**Band gap and lattice parameter a of crystals of space group P4/mmm that contain tin**

For 6 crystals of space group P4/mmm that contain tin we calculated the band gap and lattice parameter a with SCAN+rVV10, using VASP. The results are collected in the table below.

```
crystal    band gap (eV)   a (Å)
CdSnSe2            0.000  4.1165
SrCaSn2O6          2.354  5.7055
AgPd2Sn            0.000  3.9836
AuPd2Sn            0.000  4.0122
CaSn2PbO6          2.425  5.7151
BaCaSn2O6          2.051  5.7548
```

- Crystals with a larger band gap generally have a larger lattice parameter a as well.
- The comparison of SrCaSn2O6 with BaCaSn2O6 runs counter to this trend. Although SrCaSn2O6 has the larger band gap of the two (2.354 eV against 2.051 eV), its lattice parameter a is smaller (5.7055 Å against 5.7548 Å).
- Separating the table into the 3 crystals that contain calcium and the others gives mean band gaps of 2.277 eV and 0.000 eV respectively.

It should be borne in mind that some of these crystals are purely hypothetical, and calculations of this type do not reveal which of them can be made.